## Volume per atom, density and minimum direct gap in crystals of space group P3m1

Listed here are 7 crystals of space group P3m1 with their volume per atom, density and minimum direct gap, as calculated with rev-vdW-DF2 in VASP 6.6.1.

| crystal | volume per atom (Å³) | density (g/cm³) | minimum direct gap (eV) |
|---|---|---|---|
| TiSn3Se5S3 | 24.1 | 5.1 | 0.35 |
| B2CS | 9.8 | 2.8 | 3.80 |
| YGe2SbTe5 | 30.3 | 6.1 | 0.55 |
| LaYO3 | 14.9 | 6.1 | 4.36 |
| Mo4Te2Se3S3 | 20.6 | 6.5 | 0.80 |
| SnPb2Te2Se | 32.0 | 7.5 | 0.36 |
| WMo2Te4Se2 | 24.4 | 7.9 | 0.64 |

- No crystal here exceeds the volume per atom of SnPb2Te2Se, which is 32.0 Å³, and none falls below that of B2CS, which is 9.8 Å³.
- I see a general tendency for the minimum direct gap to be smaller in crystals whose volume per atom is larger.
- The tendency does not hold for YGe2SbTe5 and TiSn3Se5S3: with 30.3 Å³ the volume per atom of YGe2SbTe5 is larger than the 24.1 Å³ of TiSn3Se5S3, while the minimum direct gap of YGe2SbTe5, 0.55 eV, is larger than that of TiSn3Se5S3, 0.35 eV.
- A mean volume per atom of 26.8 Å³ for the 4 crystals that contain tellurium stands against a mean of 16.3 Å³ for all others.